Computed Fermi velocity and formation energy across crystals of space group R3m

This page gives calculated Fermi velocity and formation energy for 14 crystals of space group R3m. The calculations were done in VASP 6.6.1 at the PBEsol level. The mean atomic mass is simply derived from the formula, so it does not depend on the calculations.

| crystal | mean Fermi velocity (×10⁵ m/s) | formation energy (eV/atom) | mean atomic mass (u) |
|---|---|---|---|
| VAlGe2 | 2.267 | 0.3532 | 56 |
| ZnPtP2 | 6.573 | -0.1100 | 81 |
| KMoSO | 4.391 | -1.0930 | 46 |
| CdSnSb2 | 4.751 | 0.0446 | 119 |
| HfTaN2 | 5.178 | -1.2182 | 97 |
| InAgSe2 | 2.932 | -0.3063 | 95 |
| BaHfS2 | 1.973 | -1.1848 | 95 |
| PtGeTeSe | 9.267 | -0.1275 | 119 |
| ZnOsAs2 | 3.505 | 0.3846 | 101 |
| AlNiCu2 | 5.399 | -0.1030 | 53 |
| NiAgPBr | 2.756 | -0.1034 | 69 |
| HgSnBi2 | 5.664 | 0.1399 | 184 |
| AlTlPN | 5.728 | -0.1861 | 69 |
| Ga2SbN | 5.959 | 0.1386 | 69 |

For these crystals, knowing the mean atomic mass tells you little about the Fermi velocity. The Fermi velocity ranges from 1.973 ×10⁵ m/s for BaHfS2 up to 9.267 ×10⁵ m/s for PtGeTeSe.